The 8 crystals of space group P31m that contain phosphorus in the table are listed with their formation energy and lattice parameter c. These were obtained from calculations with PET-OMat-S in UPET.

| crystal | formation energy (eV/atom) | c (Å) |
|---|---|---|
| Al3In3SbAs2P3 | -0.2762 | 6.9009 |
| Al3Ga3As2PN3 | -0.3070 | 5.9665 |
| Ga5InAs3P3 | -0.3234 | 6.6221 |
| Ca3Zn6Bi2As3P | -0.4953 | 7.1890 |
| AlIn3B2Sb3P3 | 0.0010 | 6.7365 |
| Ga6As3PN2 | -0.1925 | 6.2044 |
| Al5GaP6 | -0.5901 | 6.3773 |
| Al6P5N | -0.6869 | 6.1263 |

Sorting by the formation energy does not give any clear pattern in the lattice parameter c. The lattice parameter c ranges from 5.9665 Å for Al3Ga3As2PN3 to 7.1890 Å for Ca3Zn6Bi2As3P. The 3 crystals that contain nitrogen have a mean lattice parameter c of 6.0991 Å. The others have a mean of 6.7652 Å.